## Table of mean nearest-neighbour distance and surface energy for films with (110) faces that contain phosphorus

We calculated the mean nearest-neighbour distance and surface energy of 13 films with (110) faces that contain phosphorus with PET-OMAD-S, using UPET. The results are listed below.

```
crystal          crystal structure    film  mean nearest-neighbour distance (Å)  surface energy (J/m²)
Li3PSe2S2(110)                Fmm2   8.7 Å                                 2.23                    0.3
Li2GaPTe(110)               P4/mmm   7.7 Å                                 2.52                    0.4
AlPO4(110)                  C222_1   5.1 Å                                 1.58                    0.6
AlGaInSb2P(110)             C222_1  17.2 Å                                 2.56                    0.6
Ga2InP3(110)                Cmc2_1   3.9 Å                                 2.32                    0.6
ZnSnP2(110)                  I-42d   4.0 Å                                 2.36                    0.7
ScPO4(110)                I4_1/amd   4.7 Å                                 1.64                    0.9
GaInP2(110)                 Pmn2_1   7.1 Å                                 2.42                    1.0
AlP(110)               zinc blende   7.7 Å                                 2.33                    1.0
CuPN2(110)                   I-42d   7.7 Å                                 1.71                    1.6
NbP(110)                    I4_1md   5.9 Å                                 2.46                    2.4
TaNbP2(110)                   Pmm2   5.9 Å                                 2.46                    2.5
TaP(110)                    I4_1md   7.1 Å                                 2.45                    2.6
```

No clear trend links the surface energy to the mean nearest-neighbour distance across these crystals.